**Calculated density of states near the Fermi level and change in volume per atom of niobium-doped crystals**

Here you find 11 niobium-doped crystals with their density of states near the Fermi level and change in volume per atom, all calculated with r2SCAN+rVV10 using the unnamed code.

| crystal | crystal structure | defect | DOS within 0.4 eV of the Fermi level (states/eV per atom) | change in volume (%) |
|---|---|---|---|---|
| Cr2WP3 | P-6m2 | Nb-doped, cell of 24 atoms | 0.5 | 2.645 |
| Ni | fcc | Nb-doped, cell of 27 atoms | 1.1 | 2.523 |
| VPt3S8 | P-3m1 | Nb-doped, cell of 36 atoms | 0.3 | 2.225 |
| IrO2 | P4_2/mnm | Nb-doped, cell of 24 atoms | 0.4 | 1.786 |
| FeNi3 | Cu3Au type | Nb-doped, cell of 32 atoms | 0.6 | 1.698 |
| V3Co | Pm-3n | Nb-doped, cell of 32 atoms | 0.9 | 1.364 |
| TiCo2 | cubic Laves | Nb-doped, cell of 24 atoms | 1.3 | 0.572 |
| W2N3 | P6_3/mmc | Nb-doped, cell of 40 atoms | 0.4 | 0.358 |
| Co3W | P6_3/mmc | Nb-doped, cell of 24 atoms | 0.6 | 0.254 |
| Ti7TaC4 | R3m | Nb-doped, cell of 48 atoms | 0.5 | 0.087 |
| TaPd3 | I4/mmm | Nb-doped, cell of 36 atoms | 0.4 | 0.063 |

The density of states near the Fermi level and change in volume per atom columns show no clear relation to each other.